### Point defects in crystals that contain magnesium: maximum shift of a host atom, defect formation energy and outward shift of the neighbours

This table brings together 8 point defects in crystals that contain magnesium and reports their maximum shift of a host atom, defect formation energy and outward shift of the neighbours, which we compute with MACE-MPA-0 in MACE.

| crystal | crystal structure | defect | max. shift of a host atom (Å) | defect formation energy (eV) | mean outward shift of neighbours (Å) |
|---|---|---|---|---|---|
| MgAlGaO4 | R3m | Al-on-Ga antisite, cell of 28 atoms | 0.07 | −3.16 | −0.056 |
| Mg2Cd2Te3Se | Pmmm | Se-on-Te antisite (next to 2 Cd and 4 Mg), cell of 32 atoms | 0.51 | −0.48 | −0.182 |
| MgZrCu2C2 | P4/mmm | C vacancy, cell of 23 atoms | 0.08 | −0.30 | −0.068 |
| Mg2GaNi3 | R-3m | Ga-on-Ni antisite, cell of 24 atoms | 0.08 | −0.11 | 0.034 |
| LiMgPtSn | F-43m | Li vacancy, cell of 31 atoms | 0.14 | 0.34 | −0.098 |
| MgGaInO4 | R3m | In-on-Ga antisite, cell of 28 atoms | 0.14 | 1.34 | 0.128 |
| MgZn4O5 | Cm | Zn vacancy (site 3 of 4), cell of 29 atoms | 0.25 | 4.48 | 0.202 |
| Mg2SiGeO6 | R3 | Mg vacancy (site 2 of 2), cell of 39 atoms | 0.21 | 7.05 | 0.074 |

The defect formation energy ranges from −3.16 eV for the Al-on-Ga antisite in MgAlGaO4 to 7.05 eV for the Mg vacancy in Mg2SiGeO6. On the whole, the defect formation energy grows with the outward shift of the neighbours: where the outward shift of the neighbours is larger, the defect formation energy is mostly higher too. One exception involves the Al-on-Ga antisite in MgAlGaO4 and the Li vacancy in LiMgPtSn. Although the Al-on-Ga antisite in MgAlGaO4 has the larger outward shift of the neighbours, with −0.056 Å against −0.098 Å, its defect formation energy of −3.16 eV is lower than that of the Li vacancy in LiMgPtSn, 0.34 eV. Of the crystals in the table, 3 contain gallium. Their mean defect formation energy is −0.64 eV, against 2.22 eV for the remainder.